Calculated values of work function and density of states near the Fermi level are given for 10 films with (001) faces. All calculations were carried out in GPAW at the PBEsol level.

```
crystal,crystal structure,film,work function (eV),DOS within 0.2 eV of the Fermi level (states/eV per atom)
HfVGa(001),–,"7 Å, Ga at the surface",3.690,0.7
TiAu2(001),–,"13 Å, Au at the surface",5.270,1.1
Au(001),fcc,8.2 Å,5.179,0.3
MnS(001),rock salt,14.9 Å,4.111,0.6
Co3Cu(001),–,"8 Å, Cu at the surface",5.068,1.1
Pt4Si2GeSn(001),–,"7 Å, Sn at the surface",4.705,0.4
HfN(001),rock salt,11.3 Å,2.304,0.3
ZnPt(001),P2_13,4.9 Å,4.941,0.4
RuO2(001),Pa-3,9.6 Å,5.092,0.5
CoReSi2(001),P2_1,4.7 Å,4.562,1.1
```

The work function and the density of states near the Fermi level appear to be unrelated for the crystals listed here. A similar work function does not imply a similar density of states near the Fermi level, as seen for Co3Cu(001) (5.068 eV, 1.1 states/eV per atom) and RuO2(001) (5.092 eV, 0.5 states/eV per atom).